The density and volume per atom of crystals that contain aluminium

This table gives calculated density and volume per atom for 15 crystals that contain aluminium. The method is MACE-MPA-0, and the program is MACE 0.3.16. No calculation enters the mean atomic mass, which is fixed by the formula of each crystal.

| crystal | mean atomic mass (u) | density (g/cm³) | volume per atom (Å³) |
|---|---|---|---|
| Al3Rh2Ru (P-3m1) | 64.6 | 7.95 | 13.5 |
| Al4Ni3Cu3Ag2 (P3m1) | 57.5 | 7.13 | 13.4 |
| Al4NiPt (I422) | 60.3 | 6.58 | 15.2 |
| NbAlTe2 (P-3m1) | 93.8 | 6.42 | 24.2 |
| Al3Te4 (Fd-3m) | 84.5 | 4.96 | 28.3 |
| AlGa5P2N4 (Cm) | 41.1 | 4.81 | 14.2 |
| AlGaSe3 (Cm) | 66.7 | 4.79 | 23.1 |
| Al3Ga2InAs6 (P1) | 65.4 | 4.45 | 24.4 |
| Sc4Al3N7 (R-3m) | 25.6 | 4.16 | 10.2 |
| AlGaPN (Pmc2_1) | 35.4 | 3.81 | 15.4 |
| TiAlN2 (P-4m2) | 25.7 | 3.79 | 11.3 |
| Sc2AlN3 (Cm) | 26.5 | 3.55 | 12.4 |
| ScAl3 (Cu3Au type) | 31.5 | 3.02 | 17.3 |
| YAl3P4 (Cm) | 36.7 | 2.66 | 22.9 |
| CaAlSi (P-6m2) | 31.7 | 2.36 | 22.4 |

- Al3Rh2Ru has the highest density in the table, 7.95 g/cm³, and CaAlSi has the lowest, at 2.36 g/cm³.
- Crystals with a higher density mostly have a higher mean atomic mass as well.
- Compare Sc4Al3N7 with YAl3P4: a higher density for Sc4Al3N7 (4.16 g/cm³ against 2.66 g/cm³) comes with a lower mean atomic mass (25.6 u against 36.7 u).
- Although YAl3P4 has the heavier atoms, it is the less dense of the two. Its atoms take up more room, 22.9 Å³ against 10.2 Å³ for Sc4Al3N7, and that is the reason.